### Mean nearest-neighbour distance and effective hole mass in crystals of three elements

For 13 crystals of three elements, mean nearest-neighbour distance and effective hole mass were calculated with HSE06+D3(BJ), using the unnamed code. The table gives the results.

| crystal | mean nearest-neighbour distance (Å) | hole mass (mₑ) |
|---|---|---|
| MgH6C2 (P2_1/c) | 1.2142 | 1.98 |
| Sn4TeS7 (Fmm2) | 2.4253 | 0.87 |
| Hf3SeS5 (R3) | 2.5410 | 0.57 |
| ZnSiSe3 (R-3) | 2.3819 | 0.53 |
| TeH3C4 (P2_1/c) | 1.2390 | 1.00 |
| Si3GeS8 (I-42m) | 2.1419 | 0.89 |
| Sn3SeS5 (R3) | 2.5582 | 0.74 |
| Ga2Se3S2 (Cm) | 2.3672 | 0.32 |
| Ga2SeS4 (C2/m) | 2.2765 | 0.69 |
| Ga2Se2S3 (C2/m) | 2.3437 | 0.31 |
| Ga4SeS3 (Cm) | 2.3333 | 0.39 |
| SiGeS4 (I4_1/a) | 2.1473 | 0.90 |
| H9C14I (Pnma) | 1.1734 | 3.40 |

Mostly, the mean nearest-neighbour distance is smaller in crystals whose effective hole mass is larger. Against the trend, Sn3SeS5 has a larger effective hole mass than Ga2Se2S3, 0.74 mₑ against 0.31 mₑ, and a mean nearest-neighbour distance that is larger, 2.5582 Å against 2.3437 Å.